## Crystals that contain sodium and their volume per atom and effective hole mass

We ran PBE+D3 calculations in SIESTA on 7 crystals that contain sodium, and what you see in the table are the resulting volume per atom and effective hole mass.

| crystal | structure | volume per atom (Å³) | hole mass (mₑ) |
|---|---|---|---|
| Na6AsPS8 | P-4 | 21.47 | 0.99 |
| Na3AsS4 | P-42_1c | 21.94 | 0.97 |
| KNaLi2I2Cl2 | R3m | 27.12 | 0.82 |
| NaAgBrCl | R3m | 23.78 | 1.22 |
| NaI | rock salt | 32.86 | 0.76 |
| NaLaO2 | R-3m | 16.18 | 1.26 |
| NaBr | rock salt | 26.60 | 1.00 |

Among these crystals, NaI has the largest volume per atom, 32.86 Å³, while NaLaO2 has the smallest, 16.18 Å³. Now compare volume per atom with effective hole mass: crystals with a larger volume per atom mostly have a smaller effective hole mass. Against the trend, NaAgBrCl has a larger volume per atom than Na6AsPS8, 23.78 Å³ against 21.47 Å³, and an effective hole mass that is larger, 1.22 mₑ against 0.99 mₑ. Likewise for NaBr and Na3AsS4: NaBr comes with the larger volume per atom (26.60 Å³ versus 21.94 Å³), and still the effective hole mass of NaBr is larger than that of Na3AsS4, 1.00 mₑ as opposed to 0.97 mₑ.